For 14 films with (001) faces, the density of states near the Fermi level and work function below were calculated with revPBE using GPAW 26.7.0. Structures had been relaxed with PBE before these calculations.

| crystal | crystal structure | film | DOS within 0.2 eV of the Fermi level (states/eV per atom) | work function (eV) |
|---|---|---|---|---|
| TiN(001) | rock salt | 6.4 Å | 0.40 | 2.75 |
| Ti2NbN3(001) | I4/mmm | 6.5 Å | 0.35 | 2.90 |
| In(001) | bcc | 9.5 Å | 0.45 | 3.73 |
| Au3Sn8Pb4(001) | – | 10 Å, Pb at the surface | 0.50 | 3.78 |
| TiSi2(001) | Fddd | 4.3 Å | 0.76 | 3.82 |
| TiGe2(001) | Fddd | 11.0 Å | 0.75 | 3.99 |
| AuSb2(001) | Pa-3 | 13.6 Å | 0.40 | 4.11 |
| Al4Ni(001) | I4/m | 9.7 Å | 0.33 | 4.12 |
| GaAu(001) | – | 10 Å, Ga at the surface | 0.48 | 4.13 |
| SnP(001) | rock salt | 22.4 Å | 0.41 | 4.14 |
| WGe2(001) | I4/mmm | 8.3 Å | 0.66 | 4.41 |
| GaW4S8(001) | F-43m | 14.7 Å | 0.44 | 4.59 |
| Nb4AlTe8(001) | F-43m | 11.2 Å | 0.48 | 4.65 |
| IrSi(001) | Pnma | 6.3 Å | 0.39 | 4.72 |

IrSi(001) has the largest work function in the table (4.72 eV), TiN(001) the smallest work function (2.75 eV). No clear link between work function and density of states near the Fermi level appears here.